For 9 crystals that contain oxygen, maximum zone-centre phonon frequency without LO shift, mean nearest-neighbour distance, shear modulus and transverse speed of sound were calculated with PET-OMat-S using UPET and are tabulated below.

```
crystal,structure,"max. phonon at Γ, no LO shift (cm⁻¹)",mean nearest-neighbour distance (Å),shear modulus (GPa),transverse speed of sound (km/s)
Ag6WSiO8,R3,854.35,1.911,11,1.3
Cu2PbO3,Cmmm,547.07,2.039,37,2.2
AlRu2BiO6,R3,579.52,2.002,43,2.4
ScFeBi2O6,R3,630.95,2.090,48,2.5
TaFePb2O6,C2/m,741.17,2.134,51,2.3
TaNbV2O8,Imm2,801.51,1.990,82,3.7
PbTiO3,cubic perovskite,461.94,2.150,89,3.3
Hf2TiTaO8,Pmmm,765.19,2.037,97,3.5
TaV4CrO12,Cmmm,829.45,1.941,103,4.4
```

Crystals with a larger mean nearest-neighbour distance mostly have a lower maximum zone-centre phonon frequency without LO shift. The trend does not hold for TaFePb2O6 and Cu2PbO3. TaFePb2O6 has the larger mean nearest-neighbour distance, 2.134 Å against 2.039 Å, but its maximum zone-centre phonon frequency without LO shift is higher, 741.17 cm⁻¹ against 547.07 cm⁻¹.